# Crystals of three elements and their calculated band gaps

This table reports calculated band gaps for 6 crystals of three elements. The calculations were made with r2SCAN in GPAW. Before these calculations, I relaxed the crystal structures with rev-vdW-DF2. The mean atomic mass in the table is not a result of the calculations but follows from the chemical formula.

```
crystal          band gap (eV)  mean atomic mass (u)
WTeSe (P-3m1)             0.16                   130
PtSn3Se8 (C2/m)           0.65                    99
Sn4SeS3 (Pm)              0.85                    81
B6PN5 (P-62m)             1.48                    14
AgPO3 (R3m)               1.73                    37
GaSBr (Pmmn)              1.75                    61
```

The band gap ranges from 0.16 eV for WTeSe to 1.75 eV for GaSBr. As a tendency, the mean atomic mass and the band gap run in opposite directions: the crystals whose mean atomic mass is higher mostly have a band gap that is smaller. GaSBr does not fit this tendency: its mean atomic mass is higher than that of B6PN5 (61 u against 14 u), yet its band gap is larger (1.75 eV against 1.48 eV). The 3 crystals that contain selenium have a mean band gap of 0.55 eV, and the others one of 1.65 eV.